Calculation of formation energy and density for crystals that contain nitrogen

For 12 crystals that contain nitrogen, the formation energy and density were calculated with r2SCAN+D3(BJ) using the unnamed code, and the values are given below. Unlike the other columns, the mean atomic mass follows directly from the formula.

```
crystal       structure  mean atomic mass (u)  formation energy (eV/atom)  density (g/cm³)
HC4NCl              P-1                 14.07                      0.0677             1.87
TeH5C5N3            P-1                 16.77                      0.0632             2.30
CuH12C4I2N20       P4nc                 16.86                      0.0006             2.30
InN                 R3m                 64.41                     -0.1334             6.92
MoN              I4/mmm                 54.98                     -0.2857             7.96
Al3PN2             Amm2                 23.32                     -0.3518             2.14
NbMo3C2N2          P3m1                 54.10                     -0.4789             8.70
ZnH10C10N2F4     P2_1/c                 11.10                     -0.5603             1.96
Sc3GaIn2N6           R3                 43.19                     -1.1205             5.13
NbN           NiAs type                 53.46                     -1.3789             8.42
YSc2InN4         I4/mmm                 43.71                     -1.5665             5.83
Sc4GaN5            R-3m                 31.96                     -1.8568             4.89
```

For NbMo3C2N2 a density of 8.70 g/cm³ was obtained, the highest in the set, and for HC4NCl one of 1.87 g/cm³, the lowest. A tendency is seen for the density to rise with the mean atomic mass: a higher mean atomic mass mostly goes with a higher density. An exception is found in InN and NbMo3C2N2: the mean atomic mass of InN is higher (64.41 u against 54.10 u), yet its density is lower (6.92 g/cm³ against 8.70 g/cm³). The lower density of InN compared with NbMo3C2N2 is accounted for by its volume per atom of 15.46 Å³, against 10.33 Å³. As density is mean atomic mass over volume per atom, this difference in volume more than offsets the heavier atoms of InN. The 4 crystals that contain hydrogen have a mean density of 2.11 g/cm³. For the others, the mean is 6.25 g/cm³.